The following table gives the density of states near the Fermi level, density, formation energy and volume per atom for 15 crystals that contain iridium. Every entry is the result of a PBE calculation performed with VASP.

| crystal | DOS within 0.2 eV of the Fermi level (states/eV per atom) | density (g/cm³) | formation energy (eV/atom) | volume per atom (Å³) |
|---|---|---|---|---|
| TiIrO4 (Cmmm) | 0.39 | 7.71 | −1.86 | 10.911 |
| CoIrSi2 (Pmc2_1) | 0.34 | 9.89 | −0.62 | 12.902 |
| CoIr (NiAs type) | 1.40 | 16.13 | 0.04 | 12.925 |
| Ni3IrSi3Ge (Pm) | 0.28 | 8.23 | −0.49 | 13.240 |
| TaCo3Ir3Mo (Pm) | 0.72 | 15.87 | −0.33 | 13.473 |
| NaLaIrO4 (I4mm) | 0.53 | 7.29 | −1.83 | 13.607 |
| PdIrRu2Si2 (P-6m2) | 0.92 | 11.20 | −0.28 | 13.757 |
| IrRu4 (I4/mmm) | 1.04 | 14.20 | 0.05 | 13.947 |
| PtIr3Si4 (P4mm) | 0.55 | 12.86 | −0.51 | 14.269 |
| TiIrSi2 (Pmc2_1) | 0.62 | 8.57 | −0.53 | 14.345 |
| FeAuIr6 (P4/mmm) | 1.30 | 19.98 | 0.17 | 14.610 |
| PdIr (P-3m1) | 1.25 | 16.62 | 0.08 | 14.915 |
| PtIrSiGe (Pmn2_1) | 0.15 | 12.99 | −0.57 | 15.594 |
| Ag2AuIr (Pmm2) | 0.74 | 14.92 | 0.28 | 16.837 |
| Ir3Te5Se (Cm) | 0.20 | 10.02 | −0.30 | 23.829 |

There is a tendency, though not a strict one, for the density to increase with the formation energy. Consider Ni3IrSi3Ge and PtIrSiGe. The formation energy is −0.49 eV/atom for Ni3IrSi3Ge and −0.57 eV/atom for PtIrSiGe, so Ni3IrSi3Ge has the higher formation energy. Its density, however, is lower: 8.23 g/cm³, as against 12.99 g/cm³. Of the crystals in the table, Ag2AuIr has the highest formation energy, 0.28 eV/atom, and TiIrO4 the lowest, −1.86 eV/atom.

Some of these crystals exist only on paper, and calculations of this kind cannot settle whether all of them can be made.